For a first look at crystals of space group Cm that contain sulfur, the table shows the formation energy and mean nearest-neighbour distance of 8 of them, as calculated with PET-MAD-S 1.6 in UPET.

\begin{tabular}{lrr}
\hline
crystal & formation energy (eV/atom) & mean nearest-neighbour distance (Å) \\
\hline
Cu2GeS3 & -0.3425 & 2.24 \\
Zn3Te2S & -0.6849 & 2.46 \\
Mg4Se3S & -1.5216 & 2.52 \\
Mg10TeSe8S & -1.4435 & 2.56 \\
Hg3SeS2 & -0.2325 & 2.59 \\
Cd3Se2S & -0.7818 & 2.59 \\
BaPbBiSbS6 & -0.7483 & 2.63 \\
Pb2TeS & -0.5863 & 3.01 \\
\hline
\end{tabular}

Of all the crystals in the table, Pb2TeS has the largest mean nearest-neighbour distance, 3.01 Å, and Cu2GeS3 has the smallest, 2.24 Å. The mean nearest-neighbour distance does not follow the formation energy in any clear way for these crystals.